Values of maximum shift of a host atom and defect formation energy are given for 11 point defects in crystals that contain niobium. They were obtained from r2SCAN calculations run in VASP 6.6.1.

```
crystal    crystal structure                                                    defect  max. shift of a host atom (Å)  defect formation energy (eV)
LuNbO4                  P2/c                              Lu vacancy, cell of 23 atoms                           0.31                         15.18
Nb2PdS6                    –                       Nb vacancy, sheet, cell of 26 atoms                           1.60                          6.45
RbNbO3                  Amm2                O vacancy (next to 1 Nb), cell of 29 atoms                           0.50                          5.43
TaNb2N3                P-6m2                          N interstitial, cell of 25 atoms                           0.66                          5.24
NbSiC2                P6_3mc                        C-on-Si antisite, cell of 32 atoms                           0.37                          4.43
TiNbO4                  Pmma                              Ti vacancy, cell of 23 atoms                           0.48                          3.54
TiNbW2Si4               Pmm2  W vacancy (next to 6 Si, 4 Ti and 2 W), cell of 31 atoms                           0.15                          1.46
Ti4Nb3Al9             P4/mmm      Al vacancy (next to 8 Al and 4 Ti), cell of 31 atoms                           0.05                          1.36
NbAl10Mo                P312         Nb-on-Al antisite (site 1 of 5), cell of 36 atoms                           0.10                          0.21
NbMo2              CdI2 type                       Mo-on-Nb antisite, cell of 27 atoms                           0.03                         -0.14
Nb6AlIn                 Pm-3                       Nb-on-In antisite, cell of 32 atoms                           0.04                         -0.17
```

No crystal in the table exceeds the Lu vacancy in LuNbO4 in defect formation energy (15.18 eV), and none falls below the Nb-on-In antisite in Nb6AlIn (-0.17 eV). The table shows a broad positive relation between defect formation energy and maximum shift of a host atom: a higher defect formation energy usually accompanies a larger maximum shift of a host atom. An exception is the Lu vacancy in LuNbO4: its defect formation energy is higher than that of the N interstitial in TaNb2N3 (15.18 eV against 5.24 eV), yet its maximum shift of a host atom is smaller (0.31 Å against 0.66 Å).

The defects are neutral. Their energies refer to atoms exchanged with the pure elements.